Table: heat capacity at 300 K, mean nearest-neighbour distance, entropy at 298 K and elastic constant C11 of crystals that contain silver

Below are 6 crystals that contain silver. Their heat capacity at 300 K, mean nearest-neighbour distance, entropy at 298 K and elastic constant C11 come from calculations with PET-OMAD-S, run in UPET 0.3.1.

```
crystal	isobaric heat capacity at 300 K (J/(K·mol of atoms))	mean nearest-neighbour distance (Å)	entropy at 298 K (J/(K·mol of atoms))	C11 (GPa)
BaAgBi (P6_3/mmc)	25.57	3.11	53	87.31
LuAg2 (I4/mmm)	25.07	2.94	45	109.04
SrAgTeF (P4/nmm)	24.70	2.69	42	90.79
ScAg4 (I4/m)	24.62	2.88	38	145.51
MgScAg2 (Heusler)	24.55	2.88	38	96.13
Li2AgAu (Heusler)	23.25	2.66	34	62.72
```

BaAgBi has the largest mean nearest-neighbour distance in the table, 3.11 Å. At the other end, Li2AgAu has the smallest mean nearest-neighbour distance, 2.66 Å. Sorting the rows by mean nearest-neighbour distance reveals a pattern. Crystals whose mean nearest-neighbour distance is larger tend to have an entropy at 298 K that is higher, though not in every case. The tendency does not hold everywhere. Take ScAg4 and SrAgTeF. The mean nearest-neighbour distance of ScAg4 is 2.88 Å and that of SrAgTeF is 2.69 Å, so ScAg4 has the larger mean nearest-neighbour distance. Even so, the entropy at 298 K of ScAg4 is lower than that of SrAgTeF, 38 J/(K·mol of atoms) compared with 42 J/(K·mol of atoms).